The table below lists the Fermi velocity, c-axis product of resistivity and mean free path and basal-plane Drude plasma energy of 8 crystals that contain selenium, all calculated with PBE+D3(BJ) in VASP.

\begin{tabular}{lrrr}
\hline
crystal & mean Fermi velocity (×10⁵ m/s) & c-axis product of resistivity and mean free path (×10⁻¹⁶ Ω m²) & basal-plane Drude plasma energy (eV) \\
\hline
PdTeSe (P3m1) & 6.30 & 15.794 & 5.7 \\
VSe2 (R-3m) & 3.35 & 89.762 & 4.0 \\
TaSe2 (CdI2 type) & 5.71 & 28.242 & 5.2 \\
GeSe2 (CdI2 type) & 3.34 & 46.699 & 2.1 \\
VSe2 (R3m) & 2.23 & 120.950 & 2.3 \\
NbSe2 (R-3m) & 4.74 & 37.567 & 4.9 \\
ZrTeSe (P3m1) & 4.23 & 187.758 & 2.7 \\
NbSe2 (R3m) & 2.62 & 60.790 & 3.4 \\
\hline
\end{tabular}

The c-axis product of resistivity and mean free path is largest for ZrTeSe (187.758 ×10⁻¹⁶ Ω m²) and smallest for PdTeSe (15.794 ×10⁻¹⁶ Ω m²). The c-axis product of resistivity and mean free path tends to run against the basal-plane Drude plasma energy, being smaller for most crystals whose basal-plane Drude plasma energy is higher. VSe2 (R-3m) and GeSe2 go against this tendency: with a basal-plane Drude plasma energy of 4.0 eV, VSe2 (R-3m) exceeds GeSe2 (2.1 eV) in this respect, yet its c-axis product of resistivity and mean free path, 89.762 ×10⁻¹⁶ Ω m², is larger than that of GeSe2, 46.699 ×10⁻¹⁶ Ω m².